For 14 crystals of space group Cm, the minimum direct gap and volume per atom were computed with PBEsol in VASP. The table shows them.

| crystal | minimum direct gap (eV) | volume per atom (Å³) |
|---|---|---|
| Cs6ZnSnSe6 | 1.5 | 39.54 |
| Cd7HgTe8 | 0.5 | 34.28 |
| ZnHgSnTe3 | 0.9 | 33.30 |
| Al5InAs6 | 1.5 | 23.70 |
| AlGa2InAsP3 | 1.3 | 22.01 |
| Al3GaIn2P6 | 1.5 | 21.95 |
| Ga7SbAs2P4 | 0.7 | 21.86 |
| InB2AsN2 | 0.5 | 16.10 |
| Mg2ZrGeN4 | 0.2 | 15.22 |
| Sc3GaIn2N6 | 1.7 | 14.00 |
| SrHfTa2O8 | 3.5 | 13.49 |
| Ga2Cd3SnO8 | 0.2 | 12.72 |
| CdH2O2 | 1.6 | 9.81 |
| B6AsN5 | 1.0 | 7.05 |

For this set, the volume per atom and the minimum direct gap appear unrelated. Of the crystals, 3 contain oxygen. Their mean minimum direct gap is 1.8 eV, that of the others 1.0 eV.